# Films with (11-20) faces and their ionisation energy and band gap

Each row of the table is one of 13 films with (11-20) faces. The columns give the ionisation energy and band gap. These are results of LDA calculations in VASP 6.6.1. Before these calculations, all structures were relaxed with r2SCAN.

```
crystal            crystal structure    film  ionisation energy (eV)  band gap (eV)
Zn2CdSe3(11-20)                 P3m1   4.1 Å                   6.038           2.10
Zn2TeS(11-20)                    R3m   4.0 Å                   5.959           2.55
Al2GaIn2P5(11-20)                R3m   6.0 Å                   5.658           0.60
CdHgTeSe(11-20)                 P3m1   9.1 Å                   5.651           0.93
MgHgTe2(11-20)                   R3m   9.2 Å                   5.568           1.23
CdTe(11-20)                 wurtzite  11.5 Å                   5.558           1.33
HgGeS(11-20)                    P3m1  10.7 Å                   5.514           1.05
Al2GaAs3(11-20)                 P3m1   6.0 Å                   5.477           0.32
Al2SbP(11-20)                   P3m1  14.3 Å                   4.916           0.66
Li2S(11-20)                 P6_3/mmc   3.9 Å                   4.886           2.92
Pb2TeS(11-20)                   R-3m   8.7 Å                   4.884           1.06
MgZn2N2(11-20)                 P-3m1   6.6 Å                   4.743           0.71
KBiS2(11-20)                    R-3m   8.2 Å                   4.639           1.95
```

Li2S(11-20) has the largest band gap, with 2.92 eV. Al2GaAs3(11-20) has the smallest, with 0.32 eV. Sort the crystals by ionisation energy. The band gap then follows no clear trend.

Li2S(11-20) and Pb2TeS(11-20) have nearly the same ionisation energy: 4.886 eV and 4.884 eV. Their band gaps differ clearly: 2.92 eV and 1.06 eV. Group the crystals by whether they contain aluminium. There are 3 that do, with a mean band gap of 0.53 eV. The others have a mean band gap of 1.58 eV.